**Computed elastic constant C12 and electronic permittivity, crystals with the half-Heusler structure**

The table lists the elastic constant C12 and electronic permittivity of 6 crystals with the half-Heusler structure, calculated with LDA in VASP.

| crystal | C12 (GPa) | electronic relative permittivity |
|---|---|---|
| CsKO | 14.1 | 4.07 |
| HfNF | 118.1 | 6.10 |
| ZrPtGe | 134.6 | 17.16 |
| HfPtGe | 143.5 | 16.67 |
| HfPtSi | 148.5 | 15.28 |
| TiPtGe | 149.4 | 19.20 |

The elastic constant C12 and the electronic permittivity tend to rise together. Where the elastic constant C12 is higher, the electronic permittivity is mostly higher. Compare HfPtSi and ZrPtGe. The elastic constant C12 is 148.5 GPa for HfPtSi and 134.6 GPa for ZrPtGe, and the electronic permittivity is 15.28 for HfPtSi and 17.16 for ZrPtGe. The crystal with the higher elastic constant C12 thus has the lower electronic permittivity, against the tendency. For the 3 crystals that contain germanium, the mean electronic permittivity is 17.68, compared with 8.48 for the others. TiPtGe has the highest electronic permittivity in the table, 19.20, and CsKO the lowest, 4.07. The series TiPtGe 19.20, ZrPtGe 17.16, HfPtGe 16.67 replaces one element by the next one down its group. The electronic permittivity decreases at every step.